Status of the band gap and density calculations for crystals that contain oxygen

In this round I calculated band gap and density for 9 crystals that contain oxygen using GPAW 26.7.0 with PBE, and I list the values here.

| crystal | structure | band gap (eV) | density (g/cm³) |
|---|---|---|---|
| Ti2O | CdI2 type | 0.000 | 5.0 |
| PdO | rock salt | 0.000 | 8.7 |
| K4BiPO5 | Amm2 | 0.000 | 3.1 |
| Zn2HgO3 | P3m1 | 0.000 | 7.5 |
| ZrSnPb2O6 | I4/m | 2.312 | 8.5 |
| TiSi3O8 | Immm | 1.790 | 4.1 |
| Ba2SrHf2TiO9 | Cmmm | 2.509 | 7.2 |
| NbSbO4 | Pnna | 2.534 | 5.4 |
| MgHfSi2O7 | C2 | 4.840 | 4.7 |

PdO comes out with the highest density in the table, 8.7 g/cm³, while the lowest density, 3.1 g/cm³, belongs to K4BiPO5. In this table, the density and the band gap show no clear connection.

I expect these band gaps to be on the low side, since PBE usually gives band gaps smaller than measured. These results do not establish that all of the crystals can be made. Some of them exist so far only on paper.